Calculated maximum atomic spin moment and band gap for crystals of three elements

We start from a table of 19 crystals of three elements. The columns give the maximum atomic spin moment and band gap, which were obtained from PBE+U calculations run in VASP. Before these calculations, the crystal structures had been relaxed with PBE.

| crystal | max. spin moment of an atom (μB) | band gap (eV) |
|---|---|---|
| Li6MnCl8 (Fm-3m) | 4.64 | 4.782 |
| Na6MnCl8 (Fm-3m) | 4.65 | 4.287 |
| GdTaO4 (P2/c) | 6.84 | 3.989 |
| GdGaO3 (R3c) | 6.84 | 3.371 |
| YCrO3 (R-3c) | 2.93 | 3.233 |
| GdVO4 (I4_1/amd) | 6.84 | 3.132 |
| MnZn4S5 (P6_3mc) | 4.54 | 1.564 |
| MgCuO2 (Pmn2_1) | 0.81 | 1.298 |
| SrEuSe2 (P4/mmm) | 6.74 | 0.902 |
| SrEuS2 (P4/mmm) | 6.73 | 0.719 |
| SrEuO2 (P4/mmm) | 6.72 | 0.348 |
| MoSnO4 (Cmmm) | 1.82 | 0.328 |
| GdPd2P2 (I4/mmm) | 6.89 | 0.000 |
| SmLuIn2 (Heusler) | 5.50 | 0.000 |
| PrPd2Sb2 (I4/mmm) | 2.17 | 0.000 |
| GdLuIn2 (Heusler) | 6.97 | 0.000 |
| Mn3Cu2O5 (R-3m) | 4.42 | 0.000 |
| SrRuO3 (cubic perovskite) | 1.44 | 0.000 |
| Nd2NiO4 (I4/mmm) | 2.86 | 0.000 |

The maximum atomic spin moment and the band gap do not seem to follow each other here in any clear way.